Below you will find 11 crystals that contain titanium, together with their minimum direct gaps. These numbers were calculated using SIESTA 5.4.2 and PBEsol. A separate method, PBE, was used to relax the crystal structures before these calculations were run. The mean atomic mass is included for comparison. It follows from the formula rather than from the calculations.

| crystal | mean atomic mass (u) | minimum direct gap (eV) |
|---|---|---|
| ZrTiGeO6 (P3m1) | 34.2 | 1.58 |
| TiSnPb2O6 (P4/mmm) | 67.7 | 1.84 |
| ZrTi3O8 (P2/m) | 30.2 | 1.90 |
| ZrTiO4 (P2_12_12) | 33.8 | 2.64 |
| Ba4ZrHf2TiO12 (I4mm) | 61.9 | 2.64 |
| Zr2HfTiO8 (P-42m) | 44.7 | 3.31 |
| Sr2ZrTiO6 (I4/m) | 41.0 | 2.55 |
| Ba2TiPbO6 (P4/mmm) | 62.6 | 0.79 |
| TiPt2SnS8 (C2/m) | 67.8 | 0.64 |
| TiSi2O6 (C222) | 22.2 | 4.13 |
| TiSi2O6 (C2/c) | 22.2 | 3.38 |

Broadly speaking, where the mean atomic mass is higher, the minimum direct gap is smaller. Compare Zr2HfTiO8 with ZrTi3O8. Although Zr2HfTiO8 has the higher mean atomic mass of the two (44.7 u and 30.2 u), its minimum direct gap of 3.31 eV is larger than the 1.90 eV of ZrTi3O8. The largest minimum direct gap in this table is that of TiSi2O6 (C222), 4.13 eV, while the smallest is that of TiPt2SnS8, 0.64 eV.